Computed maximum atomic spin moment and density of states near the Fermi level for a set of crystals that contain oxygen

What follows is a table of maximum atomic spin moment and density of states near the Fermi level for 8 crystals that contain oxygen, computed with FLEUR at the PW91 level. The calculations start from crystal structures that had previously been relaxed with PBEsol.

```
crystal            max. spin moment of an atom (μB)  DOS within 0.2 eV of the Fermi level (states/eV per atom)
LuScMn2O6 (P-3m1)                               3.2                                                       0.13
HfRuPb2O6 (Fm-3m)                               1.2                                                       0.28
LaCrAsO (P4/nmm)                                2.1                                                       0.35
La2AlRuO6 (Fm-3m)                               0.6                                                       0.37
TiVO4 (Cmmm)                                    0.8                                                       0.46
HfVO4 (Cmmm)                                    0.9                                                       0.50
Fe2SeO (R-3m)                                   2.9                                                       0.85
Pr2CuO4 (I4/mmm)                                1.7                                                       2.83
```

Of all entries, LuScMn2O6 has the largest maximum atomic spin moment, at 3.2 μB, while La2AlRuO6 has the smallest maximum atomic spin moment, at 0.6 μB. The maximum atomic spin moments do not follow the densities of states near the Fermi level in any clear way across this set.